The table below lists the calculated Poisson's ratio, volume per atom and longitudinal speed of sound of 13 crystals of space group Pm that contain lead, obtained with PET-OMat-S in UPET.

| crystal | Poisson's ratio | volume per atom (Å³) | longitudinal speed of sound (km/s) |
|---|---|---|---|
| Cs4SnPb3I12 | 0.2946 | 48.20 | 1.8 |
| Pb8Te3SeS4 | 0.2802 | 30.50 | 2.7 |
| Cd3PbSe2S2 | 0.4231 | 30.39 | 3.1 |
| Hg2Pb2Se3S | 0.3509 | 30.24 | 2.7 |
| Sn6Pb2Te2Se5S | 0.2716 | 29.97 | 2.3 |
| Pb8TeSe3S4 | 0.2860 | 29.13 | 3.2 |
| ZrCu2PbTe4 | 0.3207 | 27.99 | 3.3 |
| Ge3PbTe2SeS | 0.2946 | 27.54 | 2.9 |
| ZrCu2PbSe4 | 0.3190 | 23.22 | 3.7 |
| Si7Pb | 0.2420 | 22.51 | 6.0 |
| ZrCu2PbS4 | 0.2833 | 20.34 | 4.2 |
| Pd4Ge2SnPb | 0.3529 | 18.74 | 3.9 |
| Si5PbN8 | 0.2470 | 11.61 | 7.6 |

Of all entries, Cs4SnPb3I12 shows the largest volume per atom, 48.20 Å³, and Si5PbN8 the smallest, 11.61 Å³. Looking down the table, the crystals with a larger volume per atom mostly show a lower longitudinal speed of sound.

Cd3PbSe2S2 does not fit this tendency: its volume per atom is larger than that of Sn6Pb2Te2Se5S (30.39 Å³ against 29.97 Å³), yet its longitudinal speed of sound is higher (3.1 km/s against 2.3 km/s). For the series ZrCu2PbS4 20.34 Å³, ZrCu2PbSe4 23.22 Å³, ZrCu2PbTe4 27.99 Å³, where only one element changes down a group, the volume per atom goes up at every step.